# Minimum direct gap and formation energy: crystals that contain sulfur

We calculated the minimum direct gap and formation energy of 8 crystals that contain sulfur with r2SCAN+D4, using the unnamed plane-wave code. The table collects the results. The mean atomic mass is not a calculated result. It follows from the formula.

| crystal | structure | minimum direct gap (eV) | formation energy (eV/atom) | mean atomic mass (u) |
|---|---|---|---|---|
| H8C13S | P2/c | 2.661 | -0.021 | 8.9 |
| LiH3CS3 | Pna2_1 | 2.801 | -0.296 | 14.8 |
| In6Te2Se3S | Cm | 0.840 | -0.604 | 101.1 |
| GaInS2 | P6_3mc | 1.507 | -0.759 | 62.2 |
| Zn2SeS | I-42d | 2.292 | -0.936 | 60.4 |
| ZnS | P6_3mc | 2.794 | -1.041 | 48.7 |
| ZnS | zinc blende | 2.754 | -1.042 | 48.7 |
| Ba4Cu2S3O3 | Cm | 0.373 | -1.885 | 68.4 |

The minimum direct gap ranges from 0.373 eV for Ba4Cu2S3O3 up to 2.801 eV for LiH3CS3. Crystals with a higher mean atomic mass mostly have a smaller minimum direct gap. Compare ZnS (P6_3mc) and H8C13S. The mean atomic mass of ZnS (P6_3mc) is higher, 48.7 u against 8.9 u, but its minimum direct gap is larger: 2.794 eV against 2.661 eV. If we group by whether the crystals contain zinc, the 3 that do average 2.613 eV in minimum direct gap, and the others 1.636 eV.